## Density and bulk modulus in a set of crystals that contain nitrogen

For 17 crystals that contain nitrogen, the density and bulk modulus were calculated with optB88-vdW using CP2K 2026.2. The results are collected in the following table.

\begin{tabular}{lrr}
\hline
crystal & density (g/cm³) & bulk modulus (GPa) \\
\hline
AlN (zinc blende) & 3.2 & 192.3 \\
TaN (NiAs type) & 15.0 & 328.6 \\
HfVN2 (P-6m2) & 10.5 & 273.4 \\
GaN (wurtzite) & 5.8 & 170.1 \\
TaN (rock salt) & 15.2 & 330.4 \\
AgAsN2 (I-42d) & 6.5 & 118.6 \\
InN (rock salt) & 8.1 & 155.4 \\
Ge3N4 (Fd-3m) & 6.2 & 195.1 \\
ZrN (rock salt) & 7.1 & 253.7 \\
HfWCN (P4/mmm) & 14.5 & 299.8 \\
HgSiPN (P3m1) & 6.4 & 86.7 \\
HfN (rock salt) & 13.8 & 275.9 \\
Ag2AsPN4 (I-4) & 6.4 & 144.3 \\
GaInAsN (P3m1) & 5.7 & 66.2 \\
Hf2CN4 (P-3m1) & 8.2 & 174.9 \\
ZrGeN2 (R-3m) & 6.0 & 153.9 \\
GeSnN2 (R-3m) & 6.7 & 128.0 \\
\hline
\end{tabular}

- Crystals with a higher bulk modulus tend to have a higher density as well, although the relation is not strict.
- Against this tendency, AlN has a higher bulk modulus than AgAsN2 (192.3 GPa and 118.6 GPa) but a lower density (3.2 g/cm³ and 6.5 g/cm³).
- A comparison of group means shows that the 3 crystals that contain arsenic average 109.7 GPa in bulk modulus, and the others 215.6 GPa.
- Of all crystals listed, TaN (rock salt) shows the highest bulk modulus (330.4 GPa). At the other end of the range stands GaInAsN, with 66.2 GPa.